## Crystals of space group P3m1: formation energies

The values in the following table, the formation energies of 10 crystals of space group P3m1, were obtained from PBEsol calculations in SIESTA. Unlike the other columns, the mean atomic mass is not calculated but taken from the chemical formula.

| crystal | mean atomic mass (u) | formation energy (eV/atom) |
|---|---|---|
| Hg2SeS | 128.05 | −0.2820 |
| YAgSe2 | 88.68 | −1.0690 |
| TiTa3Al2C2 | 83.59 | −0.6691 |
| Mg3HgTe2S2 | 74.10 | −0.8730 |
| Hf2TiC2N | 73.81 | −1.4166 |
| SiGe2Sn | 73.01 | 0.0819 |
| In2CS | 68.43 | 0.2414 |
| Al3SbAsN | 48.61 | −0.2437 |
| TiNbMo2N4 | 48.59 | −1.2788 |
| MgZnCd2O4 | 47.31 | −1.5440 |

- In this table, the mean atomic mass and the formation energy show no clear relation to each other.
- Among the crystals, 3 contain titanium. Their formation energy averages −1.1215 eV/atom, while that of the others averages −0.5269 eV/atom.
- Of the crystals in the table, In2CS has the highest formation energy, at 0.2414 eV/atom, while MgZnCd2O4 has the lowest, at −1.5440 eV/atom.

Whether each of these crystals can be made is not something these calculations can decide, and some of them have so far existed only on paper.